Below are 8 films that contain nitrogen. The mean nearest-neighbour distance and work function shown for them are PBEsol results from Quantum ESPRESSO 7.5.

\begin{tabular}{lrrrr}
\hline
crystal & crystal structure & film & mean nearest-neighbour distance (Å) & work function (eV) \\
\hline
Nb3Mo2N5(11-20) & – & 7 Å, Mo at the surface & 2.1142 & 4.61 \\
Zr3HfN4(11-20) & P-6m2 & 4.7 Å & 2.1067 & 3.69 \\
ZrHfCN(010) & P2\_1/m & 4.9 Å & 2.2023 & 3.44 \\
InN(110) & rock salt & 8.2 Å & 2.2603 & 4.54 \\
ZrTiN2(010) & Pmmn & 6.6 Å & 2.1146 & 2.58 \\
Al7As5N2(110) & – & 14 Å, N at the surface & 2.2357 & 4.72 \\
Zr2HfN3(001) & Immm & 9.6 Å & 2.1902 & 2.84 \\
TaN(11-20) & WC type & 4.4 Å & 2.1032 & 4.23 \\
\hline
\end{tabular}

Al7As5N2(110) has the largest work function here, 4.72 eV. ZrTiN2(010) has the smallest, 2.58 eV. The mean nearest-neighbour distance and the work function do not track each other here. Knowing one tells you little about the other. Look at the 4 crystals that contain zirconium. On average their work function is 3.14 eV. For the rest it is 4.53 eV. Compare Nb3Mo2N5(11-20) and ZrTiN2(010). Their mean nearest-neighbour distance is nearly the same, 2.1142 Å and 2.1146 Å. Their work function is clearly different, 4.61 eV and 2.58 eV.